## Calculated density, lattice parameter a and basal-plane lattice thermal conductivity at 300 K of crystals of space group I-4m2

For 17 crystals of space group I-4m2, I calculated the density, lattice parameter a and basal-plane lattice thermal conductivity at 300 K with PET-OMat-S+D3(BJ), using UPET. The values are collected below. The mean atomic mass is not a result of the calculations. It follows directly from the formula.

\begin{tabular}{lrrrr}
\hline
crystal & density (g/cm³) & a (Å) & basal-plane lattice thermal conductivity at 300 K (W/(m K)) & mean atomic mass (u) \\
\hline
Al2GaN3 & 4.254 & 3.127 & 141.4 & 28 \\
Al2InN3 & 4.862 & 3.233 & 109.5 & 35 \\
Al2GaP2N & 3.401 & 3.623 & 34.4 & 33 \\
Al2BAsP2 & 3.135 & 3.632 & 31.8 & 34 \\
NbAlO4 & 4.348 & 3.823 & 14.1 & 31 \\
NbGaO4 & 4.993 & 3.843 & 6.5 & 38 \\
Al2GaAsP2 & 3.428 & 3.905 & 46.7 & 43 \\
Ga3As2P & 4.911 & 3.961 & 30.6 & 65 \\
Al2InAsP2 & 3.725 & 4.004 & 31.7 & 51 \\
Al3SbP2 & 3.200 & 4.010 & 29.7 & 44 \\
Al2InAs3 & 4.440 & 4.107 & 22.8 & 66 \\
Ga3SbAs2 & 5.352 & 4.129 & 19.9 & 80 \\
MgZn2Te2Se & 4.880 & 4.263 & 8.2 & 82 \\
Zn2HgTe2Se & 6.487 & 4.303 & 1.6 & 111 \\
Mg3TeSe2 & 3.530 & 4.312 & 8.1 & 60 \\
Cd3TeSe2 & 5.629 & 4.430 & 3.9 & 104 \\
Al2InSb3 & 4.776 & 4.439 & 15.0 & 89 \\
\hline
\end{tabular}

Zn2HgTe2Se shows the lowest basal-plane lattice thermal conductivity at 300 K (1.6 W/(m K)), and Al2GaN3 the highest (141.4 W/(m K)). The lattice parameter a and the basal-plane lattice thermal conductivity at 300 K broadly move in opposite directions. Crystals with a larger lattice parameter a mostly have a lower basal-plane lattice thermal conductivity at 300 K.

Compare Al2InAs3 with NbGaO4. The lattice parameter a is 4.107 Å for Al2InAs3 and 3.843 Å for NbGaO4, so it is larger for Al2InAs3, yet the basal-plane lattice thermal conductivity at 300 K of Al2InAs3, 22.8 W/(m K), is higher than the 6.5 W/(m K) of NbGaO4. The same departure from the tendency appears for Al2InAsP2 and NbAlO4. Although Al2InAsP2 has the larger lattice parameter a of the two (4.004 Å versus 3.823 Å), its basal-plane lattice thermal conductivity at 300 K is higher: 31.7 W/(m K) against 14.1 W/(m K). The 3 crystals that contain nitrogen have a mean basal-plane lattice thermal conductivity at 300 K of 95.1 W/(m K), against 19.3 W/(m K) for the others.